Table of point defects in crystals that contain antimony with distance to the site's neighbours and change in volume per atom

The following table holds distance to the site's neighbours and change in volume per atom of 9 point defects in crystals that contain antimony, as computed with PET-OMAD-S in UPET 0.3.1.

| crystal | crystal structure | defect | mean distance to neighbours (Å) | change in volume (%) |
|---|---|---|---|---|
| Ga3SbAs2 | P3m1 | 25% C | 2.2077 | -8.812 |
| Cu3SbS4 | I-42m | 8.33% Zn | 2.3362 | 1.198 |
| Al2Ga3SbAs4 | R3m | 8.33% Se | 2.5676 | 0.234 |
| AlGa5Sb6 | P3m1 | Sn-doped, cell of 36 atoms | 2.6085 | 0.126 |
| In5SbAs4 | R3m | 6.67% Mg | 2.6141 | -0.461 |
| GaAlSb2 | I-42d | Sn-doped, cell of 32 atoms | 2.6158 | 0.244 |
| Al2In4Sb5As | P3m1 | Se-doped, cell of 36 atoms | 2.7014 | -0.701 |
| SnSb2Te2Se2 | R-3m | Ge-doped, cell of 28 atoms | 2.8105 | -1.210 |
| Sc6FeSb2 | P-62m | Pb-doped, cell of 27 atoms | 3.0274 | 0.589 |

The distance to the site's neighbours does not follow the change in volume per atom in any clear way here. The 4 crystals that contain arsenic have a mean change in volume per atom of -2.435 %. The others average 0.189 %. Cu3SbS4 with 8.33% Zn has the largest change in volume per atom in the table, at 1.198 %, and Ga3SbAs2 with 25% C the smallest, at -8.812 %.